# Crystals of space group P3m1 compared by effective electron masses

None of the numbers in this table were measured. They are the effective electron masses of 10 crystals of space group P3m1, computed with PBE in GPAW. The atomic positions and cell shapes come from an earlier relaxation with PBEsol, a different method from the one used for the values themselves. Unlike the other columns, the mean atomic mass requires no calculation of the crystal. The formula alone fixes it.

```
crystal     mean atomic mass (u)  electron mass (mₑ)
ZrSi3C4                    27.94                0.24
Ge2SnTe2Se                 99.69                0.21
Mg4SiSnO8                  26.57                0.43
MgZnCd2Te4                103.11                0.10
ZnHgS2                     82.52                0.08
TiSi3C4                    22.52                0.45
HfSi3C4                    38.85                0.43
MgZn2Se3                   65.33                0.12
MgZn3O4                    35.56                0.21
La2LuYO6                   63.77                1.09
```

No crystal here exceeds La2LuYO6 in effective electron mass, which reaches 1.09 mₑ, and none falls below ZnHgS2, at 0.08 mₑ. There is a general tendency in the table for a higher mean atomic mass to go along with a smaller effective electron mass.

Compare La2LuYO6 and ZrSi3C4: the mean atomic mass is higher for La2LuYO6 (63.77 u, against 27.94 u), while the effective electron mass is larger (1.09 mₑ, against 0.24 mₑ). Consider TiSi3C4 0.45 mₑ, ZrSi3C4 0.24 mₑ, HfSi3C4 0.43 mₑ. As one element moves down its group, the effective electron mass goes up at some steps and down at others. On average, the effective electron mass is 0.13 mₑ for the 4 crystals that contain zinc and 0.48 mₑ for the remaining ones.